# Elemental crystals and their density of states near the Fermi level, volume per atom and Fermi velocity

VASP 6.6.1 was used with SCAN for all entries. The table holds density of states near the Fermi level, volume per atom and Fermi velocity. It covers 12 elemental crystals.

| crystal | structure | DOS within 0.2 eV of the Fermi level (states/eV per atom) | volume per atom (Å³) | mean Fermi velocity (×10⁵ m/s) |
|---|---|---|---|---|
| La | bcc | 2.709 | 37.8 | 2.974 |
| Y | hcp | 1.874 | 33.2 | 2.777 |
| Sn | I4_1/amd | 0.452 | 27.5 | 13.326 |
| Sn | I4/mmm | 0.513 | 26.8 | 15.739 |
| In | hcp | 0.453 | 26.4 | 14.014 |
| In | I4/mmm | 0.391 | 26.1 | 16.546 |
| Ti | P6/mmm | 0.878 | 17.0 | 2.164 |
| S | Pm-3m | 0.442 | 17.0 | 15.304 |
| Mo | bcc | 0.547 | 15.6 | 8.528 |
| Tc | hcp | 0.955 | 14.1 | 5.442 |
| Ru | Fmm2 | 0.725 | 13.5 | 6.177 |
| Rh | fcc | 1.184 | 13.5 | 6.598 |

The top value of the Fermi velocity belongs to In (I4/mmm): 16.546 ×10⁵ m/s. The bottom value belongs to Ti: 2.164 ×10⁵ m/s. The density of states near the Fermi level tends to go against the Fermi velocity. Crystals whose Fermi velocity is higher mostly have a density of states near the Fermi level that is lower. An exception is La compared with Ti. Its Fermi velocity is higher: 2.974 ×10⁵ m/s versus 2.164 ×10⁵ m/s. Its density of states near the Fermi level is higher: 2.709 states/eV per atom versus 0.878 states/eV per atom. Sn (I4/mmm) and Sn (I4_1/amd) break the tendency too. Sn (I4/mmm) has the higher Fermi velocity, with 15.739 ×10⁵ m/s against 13.326 ×10⁵ m/s. Yet its density of states near the Fermi level is higher. It is 0.513 states/eV per atom, against 0.452 states/eV per atom for Sn (I4_1/amd).